### Comparing crystals that contain mercury by elastic constant C33, volume per atom, bulk modulus and longitudinal speed of sound

This step of the workflow collects the elastic constant C33, volume per atom, bulk modulus and longitudinal speed of sound of 8 crystals that contain mercury, each calculated with Stillinger-Weber using LAMMPS.

| crystal | C33 (GPa) | volume per atom (Å³) | bulk modulus (GPa) | longitudinal speed of sound (km/s) |
|---|---|---|---|---|
| Zn2CdHgSe2S2 (P3m1) | 123 | 23.916 | 69.15 | 4.41 |
| Cd3Hg3TeS5 (P3m1) | 104 | 26.309 | 61.73 | 3.91 |
| Hg7Se3S4 (R3m) | 95 | 26.353 | 60.69 | 3.35 |
| Hg2SeS (R3m) | 94 | 26.566 | 59.48 | 3.31 |
| Cd5HgSe4S2 (P3m1) | 104 | 26.777 | 55.71 | 4.07 |
| Hg5TeSeS3 (R3m) | 91 | 27.168 | 57.51 | 3.22 |
| Hg3Te2S (I-4m2) | 65 | 30.578 | 48.82 | 2.96 |
| Cd4HgTe5 (R3m) | 72 | 33.924 | 42.56 | 3.27 |

Across most of the table, the crystals with a higher elastic constant C33 are also the ones with a higher longitudinal speed of sound. Cd4HgTe5 and Hg5TeSeS3 are one counterexample. The elastic constant C33 of Hg5TeSeS3 (91 GPa) is higher than that of Cd4HgTe5 (72 GPa), but the longitudinal speed of sound of Hg5TeSeS3 (3.22 km/s) is lower than that of Cd4HgTe5 (3.27 km/s).